Calculated maximum atomic spin moments for crystals of two elements

For 12 crystals of two elements, we calculated the maximum atomic spin moments with rSCAN, using Quantum ESPRESSO 7.5. The results are collected in the table that follows. Before these calculations, each structure was relaxed with another method, PBEsol. Unlike the other columns, the mean atomic mass requires no calculation of the crystal. The formula alone fixes it.

```
crystal            mean atomic mass (u)  max. spin moment of an atom (μB)
Co2Ir (CdI2 type)                103.36                             2.071
FeAg (P4/mmm)                     81.86                             3.212
FePd (CsCl type)                  81.13                             3.428
MnCo (CsCl type)                  56.94                             3.165
MnCo (P4/mmm)                     56.94                             3.336
MnFe (CsCl type)                  55.39                             2.546
CoSi (CsCl type)                  43.51                             0.937
FeP (Pnma)                        43.41                             1.366
CoO (rock salt)                   37.47                             2.596
FeO (rock salt)                   35.92                             3.542
CoF2 (rutile)                     32.31                             2.601
FeF3 (R-3c)                       28.21                             4.046
```

The maximum atomic spin moment ranges from 0.937 μB for CoSi up to 4.046 μB for FeF3. Knowing the maximum atomic spin moment of a crystal here tells us little about its mean atomic mass.